### Elastic constant C44, shear modulus and elastic constant C11 across crystals of space group P4mm

Using UPET and PET-OMat-S, the elastic constant C44, shear modulus and elastic constant C11 were calculated for 15 crystals of space group P4mm, as listed in the table below.

| crystal | C44 (GPa) | shear modulus (GPa) | C11 (GPa) |
|---|---|---|---|
| NaLiCu2Se2 | 18.03 | 16.4 | 89.38 |
| MgHfOs2C4 | 30.53 | 52.2 | 286.69 |
| Ta3V3N4 | 39.85 | 94.6 | 475.64 |
| Cd3CoNi3Ag | 44.94 | 25.3 | 119.98 |
| Sr2GaAsN4 | 48.79 | 35.8 | 143.33 |
| Mn3Cd2Ni3C2 | 57.43 | 62.9 | 223.04 |
| TaInCoRu | 76.30 | 69.9 | 274.43 |
| TiTaCuRu | 77.73 | 70.6 | 288.62 |
| NbW2Mo | 87.21 | 101.7 | 423.63 |
| Co3Pd3Pt2 | 95.76 | 75.7 | 235.01 |
| Al7Co2Cu3Ru2 | 96.77 | 70.9 | 208.27 |
| Mn2Ni3Pd3 | 99.21 | 69.1 | 208.99 |
| Al3NiRhRu | 105.77 | 101.8 | 291.96 |
| TiAlIrRu | 108.32 | 108.4 | 333.21 |
| VWSi3Ge | 162.57 | 136.0 | 295.67 |

A higher shear modulus tends to come with a higher elastic constant C44 in this table. Ta3V3N4 and Mn2Ni3Pd3 go against this: Ta3V3N4 has a shear modulus of 94.6 GPa and Mn2Ni3Pd3 one of 69.1 GPa, but the elastic constant C44 is 39.85 GPa for Ta3V3N4 and 99.21 GPa for Mn2Ni3Pd3, so that of Ta3V3N4 is lower.

Looking at the elastic constant C44, NaLiCu2Se2 is at the low end of the table with 18.03 GPa and VWSi3Ge at the high end with 162.57 GPa. Averaged over the 3 crystals that contain aluminium, the elastic constant C44 is 103.62 GPa. For the rest it is 69.86 GPa.